Summary of defect formation energy and gap between filled and empty levels for point defects in crystals that contain zirconium

This memo reports the defect formation energy and gap between filled and empty levels of 9 point defects in crystals that contain zirconium. All values were calculated with r2SCAN using VASP.

```
crystal    crystal structure                                                      defect  defect formation energy (eV)  gap between filled and empty levels (eV)
Ba2ZrSnO6             P4/mmm                           Sn interstitial, cell of 31 atoms                          9.62                                     2.598
ZrTi3O8                   Pm                  Ti vacancy (site 2 of 3), cell of 23 atoms                         14.90                                     0.593
Zr2SiGeO8                I-4           Ge-on-Zr antisite (site 2 of 2), cell of 24 atoms                          8.21                                     2.718
ZrSnS4                  Imma  Sn-on-S antisite (next to 2 Sn and 1 Zr), cell of 24 atoms                          0.53                                     0.760
ZrHfTi2O8                 Cm                   O vacancy (site 2 of 8), cell of 35 atoms                          6.04                                     0.456
Zr3SiO8                 Cmmm                  Zr vacancy (site 1 of 2), cell of 23 atoms                         15.68                                     0.000
ZrSeS                      –  Zr vacancy (next to 2 S and 4 Se), sheet, cell of 35 atoms                          7.15                                     1.159
ZrSnSe2S2                P-4          Se-on-Sn antisite (next to 4 Se), cell of 24 atoms                          2.64                                     1.111
ZrTi2GeO8                 Pm                   O vacancy (site 7 of 8), cell of 23 atoms                          6.19                                     0.993
```

The largest gap between filled and empty levels in the table belongs to the Ge-on-Zr antisite in Zr2SiGeO8 (2.718 eV). The smallest belongs to the Zr vacancy in Zr3SiO8 (0.000 eV). The gap between filled and empty levels and the defect formation energy of these crystals do not appear to be related in any clear way. Only neutral defects are considered here. Atoms added or removed are exchanged with the pure elements.